**Crystals of space group P4/nmm: density and volume per atom**

Here we collect the density and volume per atom of 9 crystals of space group P4/nmm. The values come from calculations with PBEsol, run in the unnamed plane-wave code. Unlike the other columns, the mean atomic mass is not computed. It is fixed by the formula.

| crystal | mean atomic mass (u) | density (g/cm³) | volume per atom (Å³) |
|---|---|---|---|
| Bi | 208.98 | 10.410 | 33.337 |
| CoNiCu4Ag2 | 73.44 | 9.786 | 12.462 |
| In2BiN | 113.16 | 8.737 | 21.506 |
| PrFeAsO | 71.92 | 7.825 | 15.262 |
| SmClO | 67.27 | 6.510 | 17.159 |
| BaSrTiNbO6 | 46.17 | 6.019 | 12.738 |
| TiCrN2 | 31.97 | 5.970 | 8.892 |
| NaAgTe | 86.15 | 5.774 | 24.775 |
| YCrAsS | 61.97 | 5.197 | 19.800 |

The mean atomic mass and the volume per atom tend to rise together. A higher mean atomic mass usually goes with a larger volume per atom. CoNiCu4Ag2 and YCrAsS break the pattern. The mean atomic mass is 73.44 u for CoNiCu4Ag2 and 61.97 u for YCrAsS. The volume per atom is 12.462 Å³ for CoNiCu4Ag2 and 19.800 Å³ for YCrAsS, so that of CoNiCu4Ag2 is smaller. The smallest volume per atom belongs to TiCrN2 (8.892 Å³). The largest belongs to Bi (33.337 Å³).